Table of shortest interatomic distance and minimum direct gap for crystals that contain calcium

The table lists shortest interatomic distance and minimum direct gap for 10 crystals that contain calcium, calculated with PBEsol in the unnamed code. Unlike the other quantities, the mean atomic mass requires no calculation of the crystal. It is fixed by the formula.

```
crystal         structure  shortest distance (Å)  mean atomic mass (u)  minimum direct gap (eV)
CaF2               Pmc2_1                   2.19                  26.0                      6.7
CaCl2                Pnnm                   2.72                  37.0                      5.4
CsCaBr3  cubic perovskite                   2.82                  82.5                      4.7
CaO             rock salt                   2.38                  28.0                      3.9
CaO             NiAs type                   2.39                  28.0                      3.8
CaS             rock salt                   2.82                  36.1                      3.0
CaSe            rock salt                   2.93                  59.5                      2.9
CaC2                 C2/c                   1.26                  21.4                      2.4
CaSnS3                R-3                   2.55                  51.0                      1.8
Ca2FeH6             Fm-3m                   1.59                  15.8                      1.4
```

The largest value of minimum direct gap is found for CaF2, the smallest for Ca2FeH6. The two values are 6.7 eV and 1.4 eV. Mean atomic mass and minimum direct gap do not follow each other in any evident way here. In the series CaO (rock salt) 3.9 eV, CaS 3.0 eV, CaSe 2.9 eV, one element is replaced by the next one down its group at each step, and the minimum direct gap falls at every step.